**Computed Poisson's ratio, density of states near the Fermi level, Drude plasma energy and longitudinal speed of sound for crystals of two elements**

The table below gives Poisson's ratio, density of states near the Fermi level, Drude plasma energy and longitudinal speed of sound for 9 crystals of two elements. All values were obtained from PBEsol calculations carried out in VASP.

```
crystal    structure  Poisson's ratio  DOS within 0.2 eV of the Fermi level (states/eV per atom)  Drude plasma energy (eV)  longitudinal speed of sound (km/s)
NbB2          P6/mmm            0.210                                                      0.330                      8.50                                 9.2
NiN      zinc blende            0.440                                                      0.884                      8.16                                 6.7
TaRu3     Cu3Au type            0.298                                                      1.095                      7.97                                 6.0
Pd3Ru     Cu3Au type            0.317                                                      1.532                      7.44                                 5.5
NbW3          P4/mmm            0.304                                                      0.379                      7.29                                 5.3
FePd3         P4/mmm            0.327                                                      0.789                      6.51                                 5.2
LaS        rock salt            0.293                                                      0.547                      5.92                                 5.1
PdBi       NiAs type            0.386                                                      0.478                      6.97                                 3.4
LuAu2         I4/mmm            0.327                                                      0.317                      5.17                                 3.4
```

A higher longitudinal speed of sound is mostly accompanied by a higher Drude plasma energy in this set, though not in every case. Compared with PdBi, LaS has a higher longitudinal speed of sound (5.1 km/s versus 3.4 km/s) but a Drude plasma energy that is lower (5.92 eV versus 6.97 eV), contrary to the general tendency.